Here I report calculated minimum direct gap and electron affinity for 18 sheets that contain sulfur. All values come from LDA calculations carried out in SIESTA. The structures used here had been relaxed beforehand with r2SCAN+D3(BJ), a different method.

| crystal | form | minimum direct gap (eV) | electron affinity (eV) |
|---|---|---|---|
| Mo2Se3S | 2 layers | 1.473 | 4.2 |
| Sn3Se2S4 | 2 layers | 0.845 | 5.5 |
| Sb2S3 | single layer | 1.299 | 4.5 |
| Zr2PtSnS8 | single layer | 0.888 | 5.7 |
| Pt2Se3S | 2 layers | 0.826 | 5.0 |
| WSeS | 2 layers | 1.697 | 4.0 |
| In6Se5S | 2 layers | 1.072 | 4.8 |
| MoSeS | 2 layers | 1.556 | 4.8 |
| PtSn2S6 | 2 layers | 1.645 | 5.1 |
| ZrHfTiS6 | 2 layers | 1.000 | 5.7 |
| ZrHfS4 | 2 layers | 1.010 | 5.6 |
| GaS | 2 layers | 2.213 | 3.9 |
| InSb2S4Cl | 2 layers | 1.448 | 4.7 |
| Zr2Hf3SeS9 | single layer | 0.958 | 5.4 |
| TiZnAs2S8 | 2 layers | 0.276 | 5.6 |
| ZrS2 | 5 layers | 1.451 | 5.5 |
| Zr2HfSnS8 | single layer | 1.152 | 5.8 |
| WMoSe2S2 | 3 layers | 1.428 | 4.3 |

Of all entries, Zr2HfSnS8 has the largest electron affinity (5.8 eV) and GaS the smallest (3.9 eV). I observe a tendency for the minimum direct gap to decrease as the electron affinity increases, with some exceptions. Compare Zr2HfSnS8 and Pt2Se3S. The electron affinity of Zr2HfSnS8 is larger (5.8 eV against 5.0 eV), but its minimum direct gap is larger (1.152 eV against 0.826 eV), contrary to the tendency. Among the crystals, 6 contain zirconium. Their mean electron affinity is 5.6 eV, compared with 4.7 eV for the others.